The following table collects calculated band gaps for 7 crystals that contain cadmium. We obtain them with LDA (VWN) in FLEUR. We use crystal structures that r2SCAN relaxed beforehand. The mean atomic mass in the table follows from the formula rather than from the calculations.

```
crystal	structure	mean atomic mass (u)	band gap (eV)
MnCdSe2	Cm	81	0.6
GaCd2AgSe2S2	Fmm2	78	0.5
Ca3CdF8	Pm-3m	32	4.8
AlInCdTe4	I-4	109	1.2
Cd3SnTe4	P4/mmm	121	0.0
Mg2ZnCdSeS3	Cm	50	1.8
CdCl2	Pnnm	61	2.3
```

As a rule, the band gap is smaller where the mean atomic mass is higher. Compare AlInCdTe4 with GaCd2AgSe2S2: the mean atomic mass is 109 u for AlInCdTe4 and 78 u for GaCd2AgSe2S2, while the band gap is 1.2 eV and 0.5 eV. So the crystal with the higher mean atomic mass here has the larger band gap.